### Table of birefringence and minimum optical phonon frequency for crystals that contain oxygen

Below are PBEsol values of birefringence and minimum optical phonon frequency for 8 crystals that contain oxygen, all calculated with VASP.

| crystal | birefringence, extraordinary less ordinary index | min. optical phonon at Γ (cm⁻¹) |
|---|---|---|
| GaSiO3 (P-31m) | 0.07 | 183.51 |
| LiScO2 (I4_1/amd) | −0.02 | 148.14 |
| SiPbO3 (cubic perovskite) | 0.00 | 137.96 |
| Sc2O3 (R3m) | −0.06 | 137.36 |
| NaScO2 (I4_1/amd) | 0.01 | 119.55 |
| CsSbP2O8 (P-3) | 0.00 | 53.25 |
| HfTiSn2O6 (I4mm) | −0.06 | −80.13 |
| Hf2SiPbO8 (I-4m2) | 0.24 | −80.99 |

Within these crystals, the birefringence gives little guide to the minimum optical phonon frequency. A negative frequency in the table marks an imaginary phonon mode. Where one appears, the structure is not stable in this form. Whether each of these crystals can actually be made is not settled by such calculations, and some are known only in theory.